The table holds the density of states near the Fermi level and Fermi velocity of 9 crystals of space group P6/mmm. All values are my own calculations with LDA (VWN), run in FLEUR. The crystal structures were relaxed beforehand with r2SCAN, not with the method used here.

| crystal | DOS within 0.2 eV of the Fermi level (states/eV per atom) | mean Fermi velocity (×10⁵ m/s) |
|---|---|---|
| LaRu2 | 1.153 | 3.154 |
| ThNi2 | 1.110 | 2.932 |
| ThZn2 | 1.077 | 3.350 |
| Zr | 1.047 | 3.214 |
| LaAu2 | 0.803 | 4.567 |
| LaPd2 | 0.623 | 4.164 |
| LaCu2 | 0.622 | 5.349 |
| LaGa2 | 0.567 | 4.498 |
| ThAl2 | 0.247 | 4.054 |

The highest Fermi velocity here belongs to LaCu2, at 5.349 ×10⁵ m/s. At the other end is ThNi2, with 2.932 ×10⁵ m/s. I see the Fermi velocity and the density of states near the Fermi level moving in opposite directions in most cases: a crystal with a higher Fermi velocity usually has a lower density of states near the Fermi level.

LaAu2 does not fit this: its Fermi velocity is higher than that of ThAl2 (4.567 ×10⁵ m/s against 4.054 ×10⁵ m/s), yet its density of states near the Fermi level is higher (0.803 states/eV per atom against 0.247 states/eV per atom). For the 5 entries that contain lanthanum, the mean Fermi velocity comes to 4.346 ×10⁵ m/s, compared with 3.388 ×10⁵ m/s for all others.